Band gaps of crystals of space group P4_2/mnm

The values in the table are computed ones: the band gaps of 12 crystals of space group P4_2/mnm, from LDA runs in GPAW. Before these calculations, the structures had already been relaxed with r2SCAN. The mean atomic mass is included for reference and is simply worked out from the formula of each crystal.

| crystal | band gap (eV) | mean atomic mass (u) |
|---|---|---|
| Fe2TeS6 | 0.00 | 47.96 |
| HfNi4As2 | 0.00 | 80.44 |
| Ga3Ru | 0.35 | 77.56 |
| Ga3Os | 0.65 | 99.85 |
| GaP | 1.09 | 50.35 |
| TiO2 | 1.79 | 26.62 |
| Ta2ZnO6 | 2.55 | 58.14 |
| MgO | 3.36 | 20.15 |
| ZrO2 | 3.49 | 41.07 |
| HfO2 | 3.79 | 70.16 |
| SiO2 | 5.54 | 20.03 |
| BeO | 7.22 | 12.51 |

A clear example of a group trend is TiO2 1.79 eV, ZrO2 3.49 eV, HfO2 3.79 eV: one element moves down its group, and with each step the band gap goes up. There is a tendency in the table: a larger band gap mostly comes with a lower mean atomic mass. Compare HfO2 with TiO2. Although HfO2 has a larger band gap (3.79 eV versus 1.79 eV), its mean atomic mass is higher (70.16 u versus 26.62 u). Averaged over the 7 crystals that contain oxygen, the band gap is 3.96 eV. For the remaining crystals the average is 0.42 eV.

Keep in mind that LDA tends to give band gaps below the measured values.